Crystals that contain mercury compared by Young's modulus, mean nearest-neighbour distance and formation energy

For 14 crystals that contain mercury, the table gives the Young's modulus, mean nearest-neighbour distance and formation energy that PET-OMat-S+D3(BJ) calculations in UPET yield. Calculations of this kind do not show whether all of these crystals can be made, and some of them exist only on paper.

```
crystal               Young's modulus (GPa)  mean nearest-neighbour distance (Å)  formation energy (eV/atom)
Mg3HgSe4 (Pm)                            39                                 2.57                     -0.9492
InAgHg2Te4 (I-42m)                       36                                 2.79                     -0.1414
MgZn3Hg2Se6 (P31m)                       51                                 2.50                     -0.5554
Mg3Zn3Hg2Se4S4 (P1)                      52                                 2.41                     -0.8222
MgZn2Cd3Hg2Te8 (C2)                      38                                 2.71                     -0.3450
Cd4HgSe5 (Imm2)                          37                                 2.65                     -0.4689
ZnHgSe2 (Cm)                             48                                 2.51                     -0.3824
Zn3HgTe4 (P3m1)                          48                                 2.66                     -0.2930
Zn3HgSeS3 (P3m1)                         70                                 2.37                     -0.6234
Cd3HgTe2SeS (Cm)                         36                                 2.64                     -0.3746
Mg5Cd6HgTe6S6 (P31m)                     34                                 2.61                     -0.6724
Hg5TeSe4 (I-4m2)                         36                                 2.70                     -0.1354
KHgSb (P6_3/mmc)                         38                                 3.11                     -0.3258
Zn2CdHgTe2Se2 (Pmm2)                     46                                 2.58                     -0.3760
```

The mean nearest-neighbour distance and the formation energy tend to rise together: a larger mean nearest-neighbour distance usually comes with a higher formation energy. Compare Mg3HgSe4 with Zn3HgSeS3: the mean nearest-neighbour distance is 2.57 Å for Mg3HgSe4 and 2.37 Å for Zn3HgSeS3, while the formation energy is -0.9492 eV/atom and -0.6234 eV/atom. So the crystal with the larger mean nearest-neighbour distance here has the lower formation energy. The formation energy ranges from -0.9492 eV/atom for Mg3HgSe4 to -0.1354 eV/atom for Hg5TeSe4. Compare Mg3HgSe4 and Zn2CdHgTe2Se2: the mean nearest-neighbour distance is 2.57 Å and 2.58 Å, nearly equal, while the formation energy is -0.9492 eV/atom and -0.3760 eV/atom.